## Crystals that contain iron compared by mean nearest-neighbour distance and density

We calculate the mean nearest-neighbour distance and density of 13 crystals that contain iron. We use MEAM and run the calculations in LAMMPS 22 Jul 2025. The table below shows the results. The formula fixes the mean atomic mass. The calculations do not produce it.

| crystal | structure | mean atomic mass (u) | mean nearest-neighbour distance (Å) | density (g/cm³) |
|---|---|---|---|---|
| Cr3Fe | Fm-3m | 52.96 | 2.49 | 7.389 |
| MnFe7 | P2/m | 55.73 | 2.48 | 7.847 |
| Fe6Co | C2/m | 56.29 | 2.46 | 8.022 |
| MnFe3CoNi3 | Amm2 | 57.19 | 2.45 | 8.183 |
| Fe3CoNi | Fmm2 | 57.03 | 2.45 | 8.237 |
| FeNi | Pmmn | 57.27 | 2.49 | 8.272 |
| Fe3Co2 | Fmmm | 57.08 | 2.44 | 8.273 |
| FeCo | Cmm2 | 57.39 | 2.44 | 8.360 |
| NbFe | CsCl type | 74.38 | 2.67 | 8.445 |
| FeCoNi2 | R3m | 58.04 | 2.42 | 8.525 |
| FeCo3 | Fm-3m | 58.16 | 2.45 | 8.556 |
| FeCoNi2 | P4mm | 58.04 | 2.47 | 8.583 |
| FePt3 | Cu3Au type | 160.27 | 2.72 | 18.742 |

In this table the mean nearest-neighbour distance and the mean atomic mass show no clear relation.